### Maximum zone-centre phonon frequency without LO shift and effective hole mass of crystals that contain platinum

For each of 8 crystals that contain platinum the table gives maximum zone-centre phonon frequency without LO shift and effective hole mass from r2SCAN calculations run in the unnamed code.

| crystal | structure | max. phonon at Γ, no LO shift (cm⁻¹) | hole mass (mₑ) |
|---|---|---|---|
| SrPtTeO6 | P312 | 675.61 | 3.195 |
| Cs2PtCl6 | Fm-3m | 330.75 | 3.629 |
| PtSnS4 | Imma | 344.76 | 0.688 |
| Ti2Pt2SiGe | P-4m2 | 342.67 | 0.655 |
| Ti4PdPt3Ge4 | P-43m | 290.79 | 0.653 |
| Hf4PdPt3Ge4 | P-43m | 211.58 | 0.334 |
| ThPtSn | half-Heusler | 141.84 | 0.175 |
| PtSnSe4 | Imma | 230.32 | 0.543 |

SrPtTeO6 has the highest maximum zone-centre phonon frequency without LO shift in the table (675.61 cm⁻¹), and ThPtSn has the lowest maximum zone-centre phonon frequency without LO shift (141.84 cm⁻¹). In this table, a higher maximum zone-centre phonon frequency without LO shift usually comes with a larger effective hole mass. An exception: PtSnS4 has a higher maximum zone-centre phonon frequency without LO shift than Cs2PtCl6 (344.76 cm⁻¹ against 330.75 cm⁻¹), yet its effective hole mass is smaller (0.688 mₑ against 3.629 mₑ).

Some of these crystals exist only on paper, and calculations of this kind do not show which of them can be made.